A table of minimum optical phonon frequency, minimum direct gap, volume per atom and electronic permittivity for crystals of space group I4/mmm

We calculated the minimum optical phonon frequency, minimum direct gap, volume per atom and electronic permittivity of 7 crystals of space group I4/mmm with PBE, using the unnamed code. The table shows the results.

```
crystal      min. optical phonon at Γ (cm⁻¹)  minimum direct gap (eV)  volume per atom (Å³)  electronic relative permittivity
Rb3Na2Br5                             -50.91                      3.8                37.743                              2.58
Ta2O5                                -175.89                      1.7                19.187                              4.11
Na4MgTe2Cl2                            10.75                      1.4                26.408                              4.58
K3Na2Br5                               23.97                      4.0                33.966                              2.62
Cs2RbCl3                               27.82                      4.8                42.217                              2.34
Cs3Na2Br5                             -71.39                      3.6                42.813                              2.60
Na4LiH5                              -259.51                      3.9                13.042                              3.25
```

The minimum direct gap ranges from 1.4 eV for Na4MgTe2Cl2 to 4.8 eV for Cs2RbCl3. The electronic permittivity and the minimum direct gap tend to move in opposite directions: a higher electronic permittivity usually goes with a smaller minimum direct gap. An exception is K3Na2Br5, whose electronic permittivity of 2.62 is higher than that of Rb3Na2Br5 (2.58), while its minimum direct gap, 4.0 eV, is larger than that of Rb3Na2Br5, 3.8 eV. For K3Na2Br5 4.0 eV, Rb3Na2Br5 3.8 eV, Cs3Na2Br5 3.6 eV, one element goes down its group from crystal to crystal, and each step lowers the minimum direct gap. A negative entry in this phonon table represents an imaginary frequency. Where one appears, the structure cannot be stable in the given form.